Calculated Fermi velocity and formation energy are given here for 7 crystals of two elements. The method is AM05, and the program is SIESTA.

| crystal | structure | mean Fermi velocity (×10⁵ m/s) | formation energy (eV/atom) |
|---|---|---|---|
| NbN | wurtzite | 3.264 | -0.99 |
| BaPb | Cmcm | 4.511 | -0.67 |
| TaMo3 | P2/m | 7.300 | -0.10 |
| SnSb | rock salt | 13.850 | -0.01 |
| TaNb | Cmme | 4.624 | 0.00 |
| In2Ag | antifluorite | 12.676 | 0.01 |
| SrLa | R-3m | 2.615 | 0.11 |

The Fermi velocity ranges from 2.615 ×10⁵ m/s for SrLa to 13.850 ×10⁵ m/s for SnSb. In this table the Fermi velocity and the formation energy show no clear relation.